### A table of crystals that contain scandium with their mean nearest-neighbour distance and Fermi velocity

Below are the mean nearest-neighbour distance and Fermi velocity of 14 crystals that contain scandium. We calculated them with SCAN, using VASP. One column is different: the mean atomic mass is taken from the formula, not from the calculations.

```json
[
  {"crystal": "ScC2 (P6/mmm)", "mean nearest-neighbour distance (Å)": 1.89, "mean Fermi velocity (×10⁵ m/s)": 6.8, "mean atomic mass (u)": 23},
  {"crystal": "CuScO2 (P4/mmm)", "mean nearest-neighbour distance (Å)": 2.03, "mean Fermi velocity (×10⁵ m/s)": 5.3, "mean atomic mass (u)": 35},
  {"crystal": "ScBN2 (P4/mmm)", "mean nearest-neighbour distance (Å)": 2.10, "mean Fermi velocity (×10⁵ m/s)": 4.6, "mean atomic mass (u)": 21},
  {"crystal": "ScP2 (P6/mmm)", "mean nearest-neighbour distance (Å)": 2.55, "mean Fermi velocity (×10⁵ m/s)": 8.8, "mean atomic mass (u)": 36},
  {"crystal": "Sc2SeS (R-3m)", "mean nearest-neighbour distance (Å)": 2.62, "mean Fermi velocity (×10⁵ m/s)": 4.2, "mean atomic mass (u)": 50},
  {"crystal": "Sc2PSe (R-3m)", "mean nearest-neighbour distance (Å)": 2.65, "mean Fermi velocity (×10⁵ m/s)": 5.7, "mean atomic mass (u)": 50},
  {"crystal": "ScNi2Sn (Heusler)", "mean nearest-neighbour distance (Å)": 2.68, "mean Fermi velocity (×10⁵ m/s)": 4.0, "mean atomic mass (u)": 70},
  {"crystal": "Sc2GeS (R-3m)", "mean nearest-neighbour distance (Å)": 2.68, "mean Fermi velocity (×10⁵ m/s)": 4.9, "mean atomic mass (u)": 49},
  {"crystal": "ScNi (CsCl type)", "mean nearest-neighbour distance (Å)": 2.72, "mean Fermi velocity (×10⁵ m/s)": 6.1, "mean atomic mass (u)": 52},
  {"crystal": "Sc2GeSe (R-3m)", "mean nearest-neighbour distance (Å)": 2.72, "mean Fermi velocity (×10⁵ m/s)": 5.6, "mean atomic mass (u)": 60},
  {"crystal": "Sc2AlAg (F-43m)", "mean nearest-neighbour distance (Å)": 2.93, "mean Fermi velocity (×10⁵ m/s)": 1.6, "mean atomic mass (u)": 56},
  {"crystal": "ScSb (rock salt)", "mean nearest-neighbour distance (Å)": 2.93, "mean Fermi velocity (×10⁵ m/s)": 7.0, "mean atomic mass (u)": 83},
  {"crystal": "MgSc2Tl (Heusler)", "mean nearest-neighbour distance (Å)": 3.07, "mean Fermi velocity (×10⁵ m/s)": 2.1, "mean atomic mass (u)": 80},
  {"crystal": "YSc (WC type)", "mean nearest-neighbour distance (Å)": 3.38, "mean Fermi velocity (×10⁵ m/s)": 2.4, "mean atomic mass (u)": 67}
]
```

On the whole, a crystal with a higher mean atomic mass also has a larger mean nearest-neighbour distance. This is a tendency, not a law. ScNi2Sn and Sc2AlAg break the pattern. With 70 u against 56 u, ScNi2Sn has the higher mean atomic mass. Its mean nearest-neighbour distance of 2.68 Å is smaller than the 2.93 Å of Sc2AlAg. The mean nearest-neighbour distance ranges from 1.89 Å for ScC2 to 3.38 Å for YSc.